The densities of states near the Fermi level of 8 crystals that contain niobium were calculated with optB88-vdW in Quantum ESPRESSO 7.5 and are tabulated below. All structures are those obtained by prior relaxation with PBEsol. Mean atomic masses derive from the formulas, not from the calculations.

```
crystal    structure  DOS within 0.2 eV of the Fermi level (states/eV per atom)  mean atomic mass (u)
NbRe            Cmme                                                      0.823                   140
NbW             Cmme                                                      0.600                   138
NbMo            Cmme                                                      0.634                    94
Hf2Nb2N3         R3m                                                      0.537                    84
Ta2Nb2VN5       C2/m                                                      0.470                    67
Nb2Mo3N5       P-6m2                                                      0.399                    54
Nb4CN3          Imm2                                                      0.382                    53
Ti3NbSi4        Pmmm                                                      0.583                    44
```

Of the crystals listed, NbRe has the highest density of states near the Fermi level (0.823 states/eV per atom) and Nb4CN3 the lowest density of states near the Fermi level (0.382 states/eV per atom). In most cases the density of states near the Fermi level is higher where the mean atomic mass is higher. The tendency does not hold for Ta2Nb2VN5 and Ti3NbSi4: the mean atomic mass of Ta2Nb2VN5 is higher (67 u against 44 u), while its density of states near the Fermi level is lower (0.470 states/eV per atom against 0.583 states/eV per atom).